### Results for films that contain arsenic: minimum direct gap, ionisation energy and surface energy

Calculations with PBEsol, carried out in Quantum ESPRESSO, provide the minimum direct gap, ionisation energy and surface energy of the 10 films that contain arsenic listed below.

```
crystal	crystal structure	film	minimum direct gap (eV)	ionisation energy (eV)	surface energy (J/m²)
Al2Ga3As2P3(100)	Imm2	3.9 Å	1.80	5.525	0.678
Ga4InAs2P3(010)	Cm	4.0 Å	1.80	5.385	0.591
Ga3SbAs2(010)	Cc	3.6 Å	1.73	5.175	0.462
GaInSbAs(11-20)	P3m1	4.3 Å	1.49	5.224	0.426
GaB2As3(110)	Cmc2_1	10.7 Å	1.44	4.846	0.934
Al2Ga2SbAs3(11-20)	R3m	8.2 Å	1.23	5.008	0.654
Ga2InAsP2(010)	Cm	6.0 Å	0.87	5.225	0.778
SrZn2SbAs(11-20)	P3m1	8.7 Å	0.72	3.861	0.531
GaIn4As3P2(11-20)	R3m	6.3 Å	0.68	5.068	0.601
GaIn2AsN2(11-20)	P3m1	5.4 Å	0.53	4.767	0.589
```

The data indicate that ionisation energy and minimum direct gap tend to increase together. A higher ionisation energy is mostly accompanied by a larger minimum direct gap. This does not hold for Ga2InAsP2(010) and Ga3SbAs2(010). The ionisation energy is 5.225 eV for Ga2InAsP2(010) and 5.175 eV for Ga3SbAs2(010), whereas the minimum direct gap is 0.87 eV for Ga2InAsP2(010) and 1.73 eV for Ga3SbAs2(010), so that the minimum direct gap of Ga2InAsP2(010) is smaller. A second exception is given by GaIn4As3P2(11-20) and GaB2As3(110). Of the two, the higher ionisation energy belongs to GaIn4As3P2(11-20) (5.068 eV, against 4.846 eV for GaB2As3(110)), while its minimum direct gap of 0.68 eV is nonetheless smaller than the 1.44 eV of GaB2As3(110). A close match in ionisation energy does not imply a close match in minimum direct gap. The ionisation energy of Al2Ga2SbAs3(11-20) is 5.008 eV and that of GaIn4As3P2(11-20) is 5.068 eV, while the corresponding minimum direct gaps are 1.23 eV and 0.68 eV.